The table lists the mean nearest-neighbour distance and surface energy of 15 films that contain aluminium, calculated with PET-OMAD-S in UPET 0.3.1.

| crystal | crystal structure | film | mean nearest-neighbour distance (Å) | surface energy (J/m²) |
|---|---|---|---|---|
| LiAlO2(001) | P4_12_12 | 6.3 Å | 1.740 | 1.656 |
| MgAlGaO4(11-20) | R3m | 7.9 Å | 1.895 | 1.030 |
| Al3AsN2(11-20) | P3m1 | 8.2 Å | 1.957 | 0.536 |
| Sc3Al2N5(100) | C2/m | 8.8 Å | 1.995 | 2.950 |
| ScAl2GaN4(110) | P4mm | 6.4 Å | 2.015 | 1.105 |
| Al2GaAs2N(100) | Imm2 | 7.6 Å | 2.063 | 0.655 |
| Al3B2P5(100) | Imm2 | 5.4 Å | 2.100 | 1.115 |
| LuScAlN3(010) | Imm2 | 9.0 Å | 2.122 | 0.950 |
| Al4GaP5(11-20) | R3m | 7.7 Å | 2.332 | 0.986 |
| Al3In2P5(11-20) | R3m | 4.0 Å | 2.357 | 0.711 |
| Al4SbAsP2(11-20) | R3m | 6.0 Å | 2.395 | 0.799 |
| VAl(11-20) | WC type | 8.2 Å | 2.536 | 2.045 |
| AlGaInSb3(100) | Imm2 | 6.6 Å | 2.686 | 0.516 |
| Al2Cd(100) | I4/mmm | 6.1 Å | 2.789 | 0.796 |
| ZrAl3(100) | I4/mmm | 8.0 Å | 2.798 | 1.714 |

The highest surface energy belongs to Sc3Al2N5(100), at 2.950 J/m². The lowest surface energy belongs to AlGaInSb3(100), at 0.516 J/m². The surface energy and the mean nearest-neighbour distance show no consistent connection here. Averaged over the 3 crystals that contain arsenic, the surface energy is 0.663 J/m². Averaged over the others, it is 1.298 J/m².